## Crystals of four elements: elastic constant C12, elastic constant C33 and elastic constant C13

The values of elastic constant C12, elastic constant C33 and elastic constant C13 in the table come from PET-MAD-S 1.6 calculations in UPET on 16 crystals of four elements.

```
crystal,structure,C12 (GPa),C33 (GPa),C13 (GPa)
HfTaZnPt,P4mm,210.0,209,140.44
TaW2MoN4,P3m1,195.1,583,171.28
TiTa2NbN4,R3m,150.2,366,199.94
Sc4AlGa3N8,P-4,139.4,208,138.65
TiAlRhRu,P4mm,120.5,363,86.95
Al2GaAsN4,I-42m,119.6,221,117.41
Ti2CuAuSi4,P-4m2,116.0,157,72.24
AlGa4BiN6,P3m1,110.0,304,78.80
Cu2HgSiS4,I-42m,67.3,90,61.66
CaAg4SbP,R3m,64.1,80,33.84
BaPd2GeP,P4mm,44.7,82,51.52
GaIn3Sb2As2,P3m1,35.9,106,26.75
NaAgICl,P4/mmm,30.8,47,14.24
Mg2HgTe2S,P3m1,30.6,74,27.13
Li2WGeTe6,R3,25.3,39,32.27
Cs2NaBiF6,P4/mmm,21.0,40,15.28
```

The elastic constant C33 reaches its maximum for TaW2MoN4 (583 GPa) and its minimum for Li2WGeTe6 (39 GPa). A higher elastic constant C33 tends to go with a higher elastic constant C12 in this set.

TiAlRhRu and HfTaZnPt run against this tendency: TiAlRhRu has the higher elastic constant C33 of the two (363 GPa against 209 GPa), yet its elastic constant C12, 120.5 GPa, is lower than that of HfTaZnPt, 210.0 GPa. The mean elastic constant C33 reaches 386 GPa among the 3 crystals that contain tantalum and 139 GPa among the rest.